Computed electron affinity and mean nearest-neighbour distance of selected films that contain antimony

This entry collects calculated values of the electron affinity and mean nearest-neighbour distance for 19 films that contain antimony. All calculations were carried out in the unnamed code at the r2SCAN level.

| crystal | crystal structure | film | electron affinity (eV) | mean nearest-neighbour distance (Å) |
|---|---|---|---|---|
| KAgSb2S4(100) | C2 | 17.1 Å | 3.6 | 2.5262 |
| GaInSb2(11-20) | P3m1 | 4.5 Å | 3.7 | 2.6523 |
| SrCaSb(100) | I4/mmm | 4.8 Å | 2.1 | 3.2129 |
| Al5SbAs3P(11-20) | R3m | 8.1 Å | 4.1 | 2.4263 |
| AlGa2InSb4(11-20) | R3m | 8.8 Å | 3.9 | 2.6703 |
| Sr2Ca2BiSbO(100) | I4mm | 9.5 Å | 2.4 | 2.7284 |
| In5Sb2P3(100) | Imm2 | 4.3 Å | 3.6 | 2.5576 |
| In2SbAs(110) | I-42d | 11.2 Å | 4.0 | 2.6842 |
| In5Sb3P2(110) | – | 12 Å, P at the surface | 4.5 | 2.7010 |
| Ga2BiSb(11-20) | R3m | 6.7 Å | 4.4 | 2.6777 |
| In4CdSb4S(11-20) | R3m | 9.1 Å | 3.7 | 2.7195 |
| GaInSbN(11-20) | R3m | 5.8 Å | 4.7 | 2.1318 |
| Sr2MgSb2(110) | Cmc2_1 | 9.2 Å | 2.1 | 2.9619 |
| Li2TaSbO6(11-20) | R-3 | 10.4 Å | 4.4 | 1.9205 |
| NaCdSb(010) | Pnma | 11.8 Å | 3.5 | 2.9591 |
| Cs3K2AgSb2(11-20) | R-3m | 9.3 Å | 2.1 | 3.2303 |
| GaSb(11-20) | wurtzite | 6.4 Å | 4.4 | 2.6382 |
| CaSb2O6(11-20) | P-31m | 5.3 Å | 4.3 | 1.9514 |
| Ga3In3Sb2As4(010) | Cm | 12.8 Å | 4.0 | 2.5394 |

The mean nearest-neighbour distance hardly distinguishes Sr2MgSb2(110) (2.9619 Å) from NaCdSb(010) (2.9591 Å), whereas the electron affinity does, being 2.1 eV for the former and 3.5 eV for the latter. In general, a larger mean nearest-neighbour distance goes together with a smaller electron affinity in this set, although the relation is not strict. In5Sb3P2(110) and KAgSb2S4(100) illustrate that the relation is not strict: In5Sb3P2(110) has the larger mean nearest-neighbour distance of the two (2.7010 Å against 2.5262 Å), yet the larger electron affinity (4.5 eV against 3.6 eV). In2SbAs(110) and In5Sb2P3(100) likewise depart from the tendency: In2SbAs(110) has the larger mean nearest-neighbour distance (2.6842 Å against 2.5576 Å), but its electron affinity of 4.0 eV is larger than that of In5Sb2P3(100), which is 3.6 eV. Averaged over the 3 crystals that contain strontium, the electron affinity is 2.2 eV. For the others it is 3.9 eV.